The values in the table are computed ones: the formation energies of 11 crystals of two elements, from r2SCAN+rVV10 runs in the unnamed plane-wave code. The mean atomic mass is included for reference and is simply worked out from the formula of each crystal.

\begin{tabular}{lrr}
\hline
crystal & mean atomic mass (u) & formation energy (eV/atom) \\
\hline
SrO2 (Pnma) & 39.9 & -2.14 \\
RhAl (CsCl type) & 64.9 & -1.15 \\
Rh2Ge (Pnma) & 92.8 & -0.48 \\
AuAl2 (fluorite) & 83.6 & -0.46 \\
NiSi2 (fluorite) & 38.3 & -0.37 \\
PbSe (zinc blende) & 143.1 & -0.36 \\
CsH (Pm-3m) & 67.0 & -0.30 \\
CsH (rock salt) & 67.0 & -0.29 \\
GaAs (rock salt) & 72.3 & -0.05 \\
W5Ge3 (I4/mcm) & 142.1 & 0.20 \\
SiC (rock salt) & 20.0 & 0.48 \\
\hline
\end{tabular}

The formation energy spans the range from -2.14 eV/atom for SrO2 to 0.48 eV/atom for SiC. Taken side by side, the formation energy and the mean atomic mass of these crystals scatter without a clear pattern.